# Results for crystals that contain sulfur: transverse speed of sound, longitudinal speed of sound and maximum zone-centre phonon frequency without LO shift

The table lists the transverse speed of sound, longitudinal speed of sound and maximum zone-centre phonon frequency without LO shift of 16 crystals that contain sulfur, calculated with SevenNet-l3i5 in SevenNet.

```
crystal	structure	transverse speed of sound (km/s)	longitudinal speed of sound (km/s)	max. phonon at Γ, no LO shift (cm⁻¹)
AlGaIn2S5O	Cm	2.24	4.68	464.40
Li4TiS3O	Cmc2_1	2.78	5.38	690.82
RbLaHf2S6	P4/mmm	2.58	4.90	445.29
Sr2PtSO6	C2/m	2.38	4.51	724.00
ZnHgS2	Cm	1.80	3.74	291.43
Cd7Te2Se2S3	Imm2	1.64	3.50	261.51
Mg2Sn2SeS3	Cm	2.11	3.68	300.50
Hf2SN2	P6_3/mmc	2.54	5.08	633.72
YTaS4	C2/c	2.36	4.62	413.08
ZrGe2S2O4	P1	2.42	4.18	787.68
Li4ZrS3O	Cmc2_1	2.64	5.11	651.39
Hg5TeSe2S2	Imm2	1.30	2.81	232.44
Ge6Se5S	P2/m	2.48	4.34	219.32
Li2ZnGeSe2S2	Fmm2	2.14	4.12	375.88
Zn5Cd3S8	P3m1	2.20	4.57	313.61
RbLaSn2S6	P4/mmm	2.31	4.48	286.44
```

Li4TiS3O has the highest longitudinal speed of sound in the table (5.38 km/s), and Hg5TeSe2S2 has the lowest longitudinal speed of sound (2.81 km/s). A higher transverse speed of sound mostly goes with a higher longitudinal speed of sound. The trend does not hold for Ge6Se5S compared with AlGaIn2S5O. With a transverse speed of sound of 2.48 km/s against 2.24 km/s, Ge6Se5S still has the lower longitudinal speed of sound, 4.34 km/s against 4.68 km/s. A further exception: ZrGe2S2O4 has the higher transverse speed of sound (2.42 km/s against 2.20 km/s for Zn5Cd3S8), yet its longitudinal speed of sound is lower (4.18 km/s against 4.57 km/s). The mean longitudinal speed of sound is 3.69 km/s for the 5 crystals that contain selenium and 4.66 km/s for all others.